**Calculated band gaps, crystals that contain nitrogen**

The following table holds band gaps of 14 crystals that contain nitrogen, as computed with PBE0@PBE in GPAW 26.7.0. Before these calculations, another method, PBEsol, relaxes the crystal structures. We take the mean atomic mass from the formula, not from the calculations.

| crystal | mean atomic mass (u) | band gap (eV) |
|---|---|---|
| AlN (wurtzite) | 20 | 6.18 |
| Al2InN3 (P-3m1) | 35 | 4.56 |
| Y2GaBN4 (P3m1) | 39 | 2.53 |
| Ga3P2N (Cc) | 48 | 2.61 |
| YAl2InN4 (P-42m) | 39 | 3.14 |
| HfGe2N4 (R3m) | 54 | 2.83 |
| Mg2GeSnN4 (Pc) | 37 | 3.63 |
| BNO4 (I-4) | 15 | 9.87 |
| AlB2N3 (Cmc2_1) | 15 | 6.26 |
| GaIn2BN4 (Pm) | 46 | 2.38 |
| Si3Ge3N8 (Imm2) | 30 | 4.07 |
| NbNO (P2_1/c) | 41 | 3.72 |
| InBN2 (Pmn2_1) | 38 | 2.88 |
| Ga3AlN4 (Cm) | 37 | 4.38 |

BNO4 has the largest band gap in the table, at 9.87 eV, and GaIn2BN4 the smallest, at 2.38 eV. The band gap and the mean atomic mass tend to move in opposite directions: a larger band gap usually comes with a lower mean atomic mass. Compare NbNO with InBN2: the band gap of NbNO is larger (3.72 eV against 2.88 eV), and still its mean atomic mass is higher, at 41 u against 38 u. Likewise, the comparison of HfGe2N4 with Y2GaBN4 runs against the tendency. HfGe2N4 has the larger band gap, 2.83 eV compared with 2.53 eV, but its mean atomic mass of 54 u is higher than the 39 u we compute for Y2GaBN4. The band gap hardly separates HfGe2N4 (2.83 eV) from InBN2 (2.88 eV). The mean atomic mass does, with 54 u against 38 u.